Table of heat capacity at 300 K, mean nearest-neighbour distance, linear thermal expansion coefficient at 300 K and longitudinal speed of sound for crystals that contain strontium

Here are calculated heat capacity at 300 K, mean nearest-neighbour distance, linear thermal expansion coefficient at 300 K and longitudinal speed of sound for 7 crystals that contain strontium. The calculations were done with PBEsol in Quantum ESPRESSO 7.5.

```
crystal              isobaric heat capacity at 300 K (J/(K·mol of atoms))  mean nearest-neighbour distance (Å)  linear thermal expansion at 300 K (×10⁻⁶/K)  longitudinal speed of sound (km/s)
SrO (rock salt)                                                     22.90                                2.559                                         12.8                                5.83
SrZnPF (P4/nmm)                                                     23.44                                2.455                                         15.6                                4.94
Sr2SeS (P4/mmm)                                                     24.45                                3.043                                         14.3                                4.65
SrHCl (P4/nmm)                                                      18.86                                2.651                                         19.9                                4.64
SrIr2 (cubic Laves)                                                 25.79                                2.857                                         12.9                                4.17
Sr2BrN (R-3m)                                                       23.91                                2.759                                         16.4                                4.39
Sr3CaO4 (Pm-3m)                                                     23.01                                2.524                                         17.0                                6.21
```

Mean nearest-neighbour distance ranges from 2.455 Å for SrZnPF up to 3.043 Å for Sr2SeS. Where the mean nearest-neighbour distance is larger, the longitudinal speed of sound is usually lower. Sr2SeS does not fit the trend. Compared with Sr2BrN, its mean nearest-neighbour distance is larger (3.043 Å against 2.759 Å), while its longitudinal speed of sound is higher (4.65 km/s against 4.39 km/s).